Crystals of space group Pm-3m that contain nitrogen: calculated maximum atomic spin moment, degree of spin polarisation near the Fermi level and density of states near the Fermi level

Calculations with LDA in FLEUR give the maximum atomic spin moment, degree of spin polarisation near the Fermi level and density of states near the Fermi level listed below for 9 crystals of space group Pm-3m that contain nitrogen. The crystal structures had been relaxed with PBEsol before these calculations. The mean atomic mass is given by the formula of each crystal and does not come from the calculations.

| crystal | max. spin moment of an atom (μB) | mean atomic mass (u) | degree of spin polarisation (%) | DOS within 0.2 eV of the Fermi level (states/eV per atom) |
|---|---|---|---|---|
| Fe3ReN | 0.95 | 74 | 42.6 | 1.574 |
| Cr4C3N | 0.87 | 32 | 36.3 | 1.107 |
| Fe3PdN | 2.22 | 58 | 34.2 | 1.188 |
| Mn3ZnN | 1.02 | 49 | 5.5 | 0.933 |
| Hf3CrN4 | 2.58 | 80 | 4.4 | 0.361 |
| Mn3GaN | 0.85 | 50 | 16.6 | 0.707 |
| Li3IrN | 0.62 | 45 | 39.5 | 0.982 |
| Mn3PdN | 2.08 | 57 | 24.5 | 1.397 |
| GaCo3N | 0.64 | 52 | 11.0 | 0.885 |

The degree of spin polarisation near the Fermi level ranges from 4.4 % for Hf3CrN4 to 42.6 % for Fe3ReN. In most cases, the crystals with a higher degree of spin polarisation near the Fermi level are also those with a higher density of states near the Fermi level. The tendency does not hold for every pair. For Li3IrN, the degree of spin polarisation near the Fermi level is higher than for Mn3PdN (39.5 % and 24.5 %), but the density of states near the Fermi level is lower (0.982 states/eV per atom and 1.397 states/eV per atom).